## Calculated volume per atom, band gap and formation energy of crystals of space group R-3m

Calculations with PBE+D3(BJ) in CP2K were carried out for 10 crystals of space group R-3m, and the resulting volume per atom, band gap and formation energy are tabulated below.

| crystal | volume per atom (Å³) | band gap (eV) | formation energy (eV/atom) |
|---|---|---|---|
| Ga13C2 | 19.8 | 0.0 | 0.225 |
| P5I2 | 21.5 | 0.0 | 0.161 |
| NaAgCl2 | 21.5 | 2.5 | −1.243 |
| InAu | 22.0 | 0.0 | −0.113 |
| NaIF2 | 22.1 | 2.2 | −1.749 |
| Sr2NCl | 22.8 | 1.9 | −1.586 |
| Ca2Hg3Ge | 24.2 | 0.0 | −0.368 |
| Na5CuSb2 | 25.8 | 0.3 | −0.291 |
| KNaCl2 | 26.1 | 5.1 | −2.061 |
| MgTl2As2 | 26.7 | 0.0 | −0.043 |

If the crystals are compared pairwise, the one with the higher formation energy mostly has the smaller band gap. The trend does not hold for NaAgCl2 and NaIF2: although NaAgCl2 has the higher formation energy of the two (−1.243 eV/atom against −1.749 eV/atom), its band gap of 2.5 eV is larger than the 2.2 eV of NaIF2. For the 3 crystals that contain chlorine, the band gap averages 3.2 eV. The remaining crystals average 0.4 eV.